## Calculated maximum atomic spin moment and density of states near the Fermi level of point defects in crystals that contain iron

Each of the 8 point defects in crystals that contain iron in this table comes with its maximum atomic spin moment and density of states near the Fermi level, as calculated with r2SCAN+rVV10 in the unnamed code.

```
crystal   crystal structure                                             defect  max. spin moment of an atom (μB)  DOS within 0.4 eV of the Fermi level (states/eV per atom)
FeCo2Si             Heusler                         Cu-doped, cell of 32 atoms                             3.120                                                      0.316
GaFe3Co4             P4/mmm  Ga-on-Fe antisite (site 3 of 3), cell of 32 atoms                             3.046                                                      0.291
AlFeCo2             Heusler                         Ir-doped, cell of 32 atoms                             2.981                                                      0.328
NbFeS4                P-6m2                   H interstitial, cell of 25 atoms                             2.973                                                      0.442
Fe                      fcc                                           12.5% Co                             2.899                                                      0.900
GaFe3            Cu3Au type                         Cd-doped, cell of 32 atoms                             2.640                                                      0.494
Fe5SiB2              I4/mcm                         Al-doped, cell of 32 atoms                             2.607                                                      0.539
Fe2NiB3                Cmcm                                           12.5% Mn                             2.069                                                      0.394
```

A larger maximum atomic spin moment mostly comes with a lower density of states near the Fermi level. Fe with 12.5% Co and Fe2NiB3 with 12.5% Mn go against this trend. Fe with 12.5% Co has the larger maximum atomic spin moment (2.899 μB against 2.069 μB), yet its density of states near the Fermi level is higher, at 0.900 states/eV per atom against 0.394 states/eV per atom. The 3 crystals that contain cobalt have a mean maximum atomic spin moment of 3.049 μB, compared with 2.638 μB for the rest. No crystal in the table exceeds the maximum atomic spin moment of Cu-doped FeCo2Si, at 3.120 μB, and none falls below that of Fe2NiB3 with 12.5% Mn, at 2.069 μB.